### Crystals of space group Pmmm: volume per atom and Poisson's ratio

In this experiment 6 crystals of space group Pmmm were calculated with PET-MAD-S 1.6 in UPET 0.3.1, and their volume per atom and Poisson's ratio are set out below. Mean atomic masses were obtained from the formulae rather than computed.

| crystal | volume per atom (Å³) | mean atomic mass (u) | Poisson's ratio |
|---|---|---|---|
| Sc3AlN4 | 10.594 | 27 | 0.18 |
| Sc3InN4 | 11.638 | 38 | 0.21 |
| Sc3GaN4 | 10.883 | 33 | 0.22 |
| CaZn2BiP | 23.361 | 82 | 0.28 |
| HfTiW2O8 | 11.349 | 60 | 0.33 |
| HfWO4 | 11.905 | 71 | 0.34 |

Sorting the table by Poisson's ratio shows the mean atomic mass increasing for the most part. An exception is Sc3GaN4: its Poisson's ratio is higher than that of Sc3InN4 (0.22 against 0.21), yet its mean atomic mass is lower (33 u against 38 u).